Computed values for crystals that contain mercury: net spin moment per atom and mean nearest-neighbour distance

Calculations with PBEsol in VASP 6.6.1 give the net spin moment per atom and mean nearest-neighbour distance of the 8 crystals that contain mercury listed in the table below. Unlike the other columns, the mean atomic mass is not calculated but follows from the formula alone.

| crystal | structure | net moment per atom (μB) | mean atomic mass (u) | mean nearest-neighbour distance (Å) |
|---|---|---|---|---|
| Mn2NiHg3 | P4/mmm | 1.3 | 128.4 | 2.760 |
| MnHgTeSe | P3m1 | 1.2 | 115.5 | 2.625 |
| Mn2HgTe2Se | P3m1 | 1.7 | 107.4 | 2.631 |
| CoHg5O6 | P3m1 | 0.3 | 96.5 | 2.082 |
| MnHgSeS | P3m1 | 1.2 | 91.6 | 2.445 |
| Ba2FeHgO4 | P4/mmm | 0.4 | 74.4 | 2.229 |
| Ba2Ca2Mn3HgO8 | P4/mmm | 0.7 | 53.0 | 2.133 |
| Al4FeHgO8 | F-43m | 0.3 | 35.2 | 1.949 |

A larger mean nearest-neighbour distance mostly goes together with a larger net spin moment per atom in this table, although some crystals depart from this. Exceptions exist, and Mn2NiHg3 and Mn2HgTe2Se provide one. Although Mn2NiHg3 has the larger mean nearest-neighbour distance of the two, 2.760 Å against 2.631 Å, its net spin moment per atom of 1.3 μB is smaller than that of Mn2HgTe2Se, 1.7 μB. Taking the 4 crystals that contain oxygen on their own, we find a mean net spin moment per atom of 0.4 μB. For the remaining crystals the mean is 1.4 μB. These calculations do not tell us whether every crystal listed can be made. Some of them have so far existed only on paper.